Density of states near the Fermi level and volume per atom for crystals that contain gallium

The table lists the density of states near the Fermi level and volume per atom of 18 crystals that contain gallium. All values were calculated with rev-vdW-DF2 in CP2K.

\begin{tabular}{lrrr}
\hline
crystal & structure & DOS within 0.2 eV of the Fermi level (states/eV per atom) & volume per atom (Å³) \\
\hline
NbGaTe2Se2 & P-6m2 & 1.18 & 24.87 \\
Y6ZnGaC2 & Fm-3m & 1.17 & 22.89 \\
BaGa2 & P6/mmm & 0.66 & 29.02 \\
GaPbTe & R-3m & 0.53 & 33.48 \\
TiNbGa2 & Pmmm & 0.51 & 16.01 \\
LaGa2 & P6/mmm & 0.51 & 23.89 \\
Ca2GaIn & Amm2 & 0.47 & 27.64 \\
GaSbTe2Se & Imm2 & 0.46 & 28.42 \\
Ga2Te2Se & R-3m & 0.42 & 25.82 \\
Ga2Au & antifluorite & 0.33 & 19.62 \\
GaAu2 & I4/mmm & 0.32 & 17.34 \\
Ca2GaSi & Amm2 & 0.32 & 25.01 \\
Ca2GaGe & Amm2 & 0.31 & 25.79 \\
TaGaSe4 & P2/m & 0.28 & 23.77 \\
AlGaTeSe2 & R3m & 0.27 & 23.94 \\
AlGaAsN & P3m1 & 0.14 & 17.11 \\
GaInSbAs & R3m & 0.14 & 30.19 \\
Ga2In2Sb3As & R3m & 0.04 & 31.59 \\
\hline
\end{tabular}

- Of all entries, NbGaTe2Se2 shows the highest density of states near the Fermi level, 1.18 states/eV per atom. At the other end is Ga2In2Sb3As, with 0.04 states/eV per atom.
- Plotted against the density of states near the Fermi level, the volume per atom shows no clear pattern.
- Among the 3 crystals that contain arsenic, the mean density of states near the Fermi level is 0.11 states/eV per atom. Among the others it is 0.52 states/eV per atom.